Static permittivity and Young's modulus of crystals that contain iodine: calculated values

In the table that follows, 6 crystals that contain iodine are listed together with their static permittivity and Young's modulus. These values were not measured but calculated, with LDA in VASP.

```
crystal   structure  static relative permittivity  Young's modulus (GPa)
RbKIBr          R3m                          4.98                     20
Rb3ICl2       P-6m2                          5.07                     20
Cs2ICl         R-3m                          5.36                     17
Na3ICl2       P-6m2                          6.77                     26
CsKHI          P4mm                          7.29                      9
Ba4I5Cl3         Pm                          8.69                     33
```

No clear relation between the Young's modulus and the static permittivity appeared in this table.